## Screening vanadium-doped crystals that contain oxygen by change in volume per atom and distance to the site's neighbours

The change in volume per atom and distance to the site's neighbours shown below for 13 vanadium-doped crystals that contain oxygen were calculated with PET-OMat-S, with every run done in UPET 0.3.1.

| crystal | crystal structure | defect | change in volume (%) | mean distance to neighbours (Å) |
|---|---|---|---|---|
| TiNiO3 | R-3 | V-doped, cell of 40 atoms | -0.2 | 1.9817 |
| ZrHfTi2O8 | Pmm2 | V-doped, cell of 24 atoms | -0.1 | 1.9846 |
| ZnWO4 | P2/c | V-doped, cell of 24 atoms | -1.8 | 1.9491 |
| SrTiO3 | cubic perovskite | V-doped, cell of 40 atoms | -0.3 | 1.9587 |
| WMoO6 | P4/mmm | V-doped, cell of 32 atoms | -1.3 | 1.8972 |
| CaTiGeO5 | C2/c | V-doped, cell of 32 atoms | -0.6 | 1.9781 |
| WTeO6 | R-3 | V-doped, +1% biaxial strain in the (0001) plane, cell of 32 atoms | 0.2 | 1.9091 |
| BaZrO3 | I4/mcm | V-doped, cell of 40 atoms | -1.8 | 2.0219 |
| HfO2 | P4_2/nmc | V-doped, cell of 48 atoms | 0.2 | 1.8649 |
| GeSnO4 | Cmmm | V-doped, cell of 24 atoms | 0.6 | 1.9751 |
| Zr3GeO8 | I-42m | V-doped, cell of 24 atoms | -2.6 | 2.1534 |
| CaCdMo2O8 | I-4 | V-doped, cell of 24 atoms | -1.3 | 1.7595 |
| Nb2O5 | C2/m | V-doped, cell of 28 atoms | -1.8 | 1.9469 |

V-doped GeSnO4 has the largest change in volume per atom in the set, at 0.6 %, while the smallest change in volume per atom belongs to V-doped Zr3GeO8, at -2.6 %. The distance to the site's neighbours and the change in volume per atom appear to vary independently here. Mean change in volume per atom: -1.5 % for the 3 crystals that contain zirconium, -0.6 % for all others.